## Density, formation energy, density of states near the Fermi level and volume per atom across crystals of space group I-4m2 that contain tin

Here we collect 11 crystals of space group I-4m2 that contain tin. For each, the density, formation energy, density of states near the Fermi level and volume per atom were calculated with r2SCAN, using VASP 6.6.1.

| crystal | density (g/cm³) | formation energy (eV/atom) | DOS within 0.2 eV of the Fermi level (states/eV per atom) | volume per atom (Å³) |
|---|---|---|---|---|
| SnAsO4 | 5.55 | -1.341 | 0.132 | 12.841 |
| InSnO4 | 5.72 | -1.398 | 1.107 | 14.400 |
| SnSbO4 | 5.85 | -1.535 | 0.183 | 14.412 |
| SnBiO4 | 7.01 | -1.361 | 0.259 | 15.471 |
| Si2Ge2SnC | 4.82 | 0.430 | 0.206 | 19.076 |
| Ge4SnC | 5.65 | 0.508 | 0.162 | 20.625 |
| Ta2Ge2SnC | 8.20 | 0.238 | 0.571 | 21.530 |
| SiSn | 5.66 | 0.470 | 0.376 | 21.552 |
| Si7Sn3 | 3.83 | 0.142 | 0.115 | 23.984 |
| SnAs2Se4 | 5.68 | -0.050 | 0.246 | 24.406 |
| In2SnTe4 | 6.31 | -0.261 | 0.384 | 32.276 |

There is a general tendency for the density of states near the Fermi level to be higher in crystals whose density is higher. Not every pair follows this. Although SnSbO4 has a higher density than SiSn (5.85 g/cm³ against 5.66 g/cm³), its density of states near the Fermi level is lower (0.183 states/eV per atom against 0.376 states/eV per atom). SnBiO4 and InSnO4 form a further exception. The density of SnBiO4 is higher (7.01 g/cm³ against 5.72 g/cm³ for InSnO4), while the density of states near the Fermi level of SnBiO4 is lower, with 0.259 states/eV per atom against 1.107 states/eV per atom.